### Films that contain nitrogen and their calculated surface energy, mean nearest-neighbour distance and work function

For 20 films that contain nitrogen, we calculated the surface energy, mean nearest-neighbour distance and work function with PBEsol, using the unnamed code. The results are collected in the table below.

\begin{tabular}{lrrrrr}
\hline
crystal & crystal structure & film & surface energy (J/m²) & mean nearest-neighbour distance (Å) & work function (eV) \\
\hline
InAlN2(11-20) & R-3m & 6.2 Å & 1.85 & 1.971 & 4.68 \\
VWN2(100) & Imm2 & 9.8 Å & 2.93 & 2.052 & 4.48 \\
TaMo3N4(10-10) & P-3m1 & 4.9 Å & 1.52 & 2.064 & 4.40 \\
Al2InAsN2(11-20) & P3m1 & 8.7 Å & 0.60 & 2.004 & 4.40 \\
WMoN2(100) & Pmm2 & 4.3 Å & 2.33 & 2.081 & 4.34 \\
Nb2AlN3(100) & C2/m & 4.7 Å & 3.05 & 2.088 & 4.21 \\
ScInN2(010) & C2/m & 4.8 Å & 2.41 & 2.180 & 4.14 \\
NbN(11-20) & WC type & 8.8 Å & 3.22 & 2.142 & 4.12 \\
ZnMoN2(11-20) & P6\_3/mmc & 4.3 Å & 2.67 & 1.893 & 4.12 \\
Nb2Cr2CN(010) & P2\_1/m & 9.1 Å & 3.34 & 2.014 & 4.03 \\
Hf2V2CN3(010) & C2/m & 4.6 Å & 2.89 & 2.026 & 3.73 \\
ZrV2CN2(11-20) & P3m1 & 4.5 Å & 2.61 & 1.994 & 3.69 \\
TiTaCN(11-20) & R3m & 9.2 Å & 3.21 & 2.084 & 3.68 \\
Ti3Cr2N5(100) & C2/m & 12.8 Å & 2.70 & 1.959 & 3.66 \\
HfTi2NbN4(010) & C2/m & 6.1 Å & 2.89 & 2.017 & 3.29 \\
Zr3C2N(10-10) & P-31m & 4.9 Å & 2.95 & 2.130 & 3.25 \\
ZrTi2NbN4(11-20) & R3m & 6.1 Å & 2.76 & 2.028 & 3.21 \\
ZrTi3N4(010) & C2/m & 6.1 Å & 2.95 & 2.007 & 3.17 \\
Hf4N3(100) & I4/mmm & 4.5 Å & 1.77 & 2.209 & 2.70 \\
Sr3MnN3(0001) & P6\_3/m & 10.4 Å & 0.64 & 2.084 & 2.60 \\
\hline
\end{tabular}

The mean nearest-neighbour distance does not follow the work function in any evident way here. Of all entries, Hf4N3(100) shows the largest mean nearest-neighbour distance and ZnMoN2(11-20) the smallest, at 2.209 Å and 1.893 Å respectively.